### Crystals that contain manganese: density and maximum atomic spin moment

GPAW 26.7.0 was used to calculate the density and maximum atomic spin moment of 6 crystals that contain manganese with LDA, and the results were entered in the table.

| crystal | structure | density (g/cm³) | max. spin moment of an atom (μB) |
|---|---|---|---|
| MnPd | CsCl type | 9.612 | 3.6 |
| MnPt | CsCl type | 14.799 | 3.5 |
| MnNi | CsCl type | 8.343 | 3.1 |
| Mn3Cd2O8 | C2/m | 6.165 | 2.7 |
| MnSe2 | Pa-3 | 7.458 | 1.1 |
| MnSi2 | I4/mmm | 5.440 | 0.9 |

The highest density was calculated for MnPt, at 14.799 g/cm³, and the lowest density for MnSi2, at 5.440 g/cm³. Crystals with a larger maximum atomic spin moment tended to have a higher density as well. An exception was MnPd: its maximum atomic spin moment of 3.6 μB was larger than the 3.5 μB of MnPt, yet its density, 9.612 g/cm³, was lower than that of MnPt, 14.799 g/cm³. The series MnNi 8.343 g/cm³, MnPd 9.612 g/cm³, MnPt 14.799 g/cm³ showed the density increasing steadily as one element moved down its group.